For 7 crystals of space group P6/mmm, the table gives the densities as LDA calculations in Quantum ESPRESSO 7.5 yield them. The mean atomic mass does not come from the calculations but follows directly from the formula.

| crystal | density (g/cm³) | mean atomic mass (u) |
|---|---|---|
| RbC8 | 2.6 | 20 |
| HfTi3B8 | 6.6 | 34 |
| HfBe5 | 6.4 | 37 |
| Hf3TiB8 | 10.0 | 56 |
| LaPd5 | 10.6 | 112 |
| FePb | 12.0 | 132 |
| RhPb | 12.9 | 155 |

On the whole, the mean atomic mass grows with the density: where the density is higher, the mean atomic mass is mostly higher too. One exception involves HfTi3B8 and HfBe5. Although HfTi3B8 has the higher density, with 6.6 g/cm³ against 6.4 g/cm³, its mean atomic mass of 34 u is lower than that of HfBe5, 37 u.

Although its atoms are heavier, HfBe5 is less dense than HfTi3B8. The reason is the volume per atom, which is 9.674 Å³ for HfBe5 and 8.575 Å³ for HfTi3B8. RhPb has the highest density in the table, 12.9 g/cm³, and RbC8 the lowest, 2.6 g/cm³.